**Calculated mean nearest-neighbour distance and surface energy of films with (11-20) faces**

This exercise uses 9 films with (11-20) faces. Their mean nearest-neighbour distance and surface energy come from calculations with MACE-MPA-0 in MACE.

```
crystal           crystal structure    film  mean nearest-neighbour distance (Å)  surface energy (J/m²)
Al2PN(11-20)                   P3m1  15.7 Å                                1.999                   0.43
AlBSbAs(11-20)                  R3m   5.8 Å                                2.149                   0.46
AlGaInAs3(11-20)               P3m1   8.3 Å                                2.495                   0.50
BaSrPI(11-20)                   R3m   6.9 Å                                3.101                   0.55
CdGeN2(11-20)                  P3m1   9.8 Å                                1.935                   0.61
Al2AsP(11-20)                   R3m   9.9 Å                                2.366                   0.72
TiMnSbAs(11-20)                P3m1   3.7 Å                                2.587                   0.74
HfBe2(11-20)                 P6/mmm   7.5 Å                                2.313                   2.11
Zr2CN(11-20)                   R-3m   8.2 Å                                2.223                   2.87
```

BaSrPI(11-20) has the largest mean nearest-neighbour distance in the table, 3.101 Å. The smallest mean nearest-neighbour distance belongs to CdGeN2(11-20), with 1.935 Å. Is the mean nearest-neighbour distance related to the surface energy here? The table shows no clear link.